### Band gap and effective hole mass of crystals of two elements

Here we present band gap and effective hole mass for 8 crystals of two elements, all calculated with rSCAN in GPAW. All structures had been relaxed with r2SCAN+D3(BJ) before these calculations.

```
crystal,structure,band gap (eV),hole mass (mₑ)
YCl3,C2/m,5.02,1.5
GaTe,R3m,0.62,0.2
MoS2,R3m,0.97,0.7
TeI2,rutile,0.88,0.8
SiS2,P4_2/nmc,1.91,1.0
SeI2,rutile,1.03,1.3
SI2,rutile,1.14,1.1
AlCl3,C2/m,5.77,1.5
```

The band gap is largest for AlCl3 (5.77 eV) and smallest for GaTe (0.62 eV). The effective hole mass and the band gap broadly rise together: where the effective hole mass is larger, the band gap is mostly larger. SeI2 and SiS2 go against this trend: SeI2 has the larger effective hole mass of the two (1.3 mₑ against 1.0 mₑ), yet its band gap is smaller (1.03 eV against 1.91 eV). Replacing one element by its heavier group neighbours lowers the band gap each time: SI2 1.14 eV, SeI2 1.03 eV, TeI2 0.88 eV.